### Crystals that contain oxygen with their computed band gaps

Listed are 11 crystals that contain oxygen together with their band gaps. The numbers come from calculations with r2SCAN+rVV10, run in VASP 6.6.1. Be aware that the structures were not relaxed with the same method. The relaxation was done earlier with PBEsol. The mean atomic mass is not a calculated result. It follows directly from the chemical formula.

```
crystal             mean atomic mass (u)  band gap (eV)
ZnHgSO (P3m1)                         79          0.000
Hf3N2O3 (Cmcm)                        76          3.815
Sr2NbBiO6 (P4/mmm)                    57          0.000
BaTi2PbO6 (P4/mmm)                    54          2.243
BaSrZr2O6 (Amm2)                      50          3.813
WMoO6 (Fm-3m)                         47          0.489
SrO2 (I4/mmm)                         40          3.388
SrMnCO2 (P4/mmm)                      37          0.000
CaLiNbSnO6 (F-43m)                    35          3.973
LiNbO3 (R-3c)                         30          2.906
LiGaO2 (P3m1)                         27          1.346
```

If you sort the entries by band gap, the mean atomic mass does not follow any clear pattern.